### Films that contain sulfur: ionisation energy, minimum direct gap and electron affinity

Each row of the table is one of 8 films that contain sulfur. The columns give the ionisation energy, minimum direct gap and electron affinity. All entries were obtained with PBE0@PBE in GPAW. Structures were not relaxed in this step. They had been relaxed beforehand with PBEsol.

| crystal | crystal structure | film | ionisation energy (eV) | minimum direct gap (eV) | electron affinity (eV) |
|---|---|---|---|---|---|
| Y3P3S2O10(100) | – | 10 Å, S at the surface | 6.6 | 4.8 | 1.798 |
| MgZnSeS(11-20) | P3m1 | 6.0 Å | 7.2 | 4.5 | 2.695 |
| ZnS(110) | zinc blende | 5.7 Å | 7.2 | 4.4 | 3.052 |
| HfSO(001) | P2_13 | 8.4 Å | 6.1 | 4.2 | 2.100 |
| MgZn4S5(100) | I-4 | 12.8 Å | 7.2 | 3.5 | 3.710 |
| ZnCd2SeS2(100) | I-4m2 | 6.1 Å | 6.6 | 3.2 | 3.388 |
| CdS(110) | zinc blende | 10.4 Å | 7.0 | 3.2 | 3.761 |
| Ir2SbAsS2(001) | P2_1 | 5.9 Å | 5.8 | 1.6 | 4.122 |

The electron affinity and the minimum direct gap tend to move in opposite directions. This holds for most entries. MgZnSeS(11-20) and HfSO(001) go against this tendency. MgZnSeS(11-20) has the larger electron affinity, 2.695 eV against 2.100 eV. Yet its minimum direct gap is larger, 4.5 eV against 4.2 eV. The largest minimum direct gap in the table belongs to Y3P3S2O10(100), with 4.8 eV. The smallest belongs to Ir2SbAsS2(001), with 1.6 eV.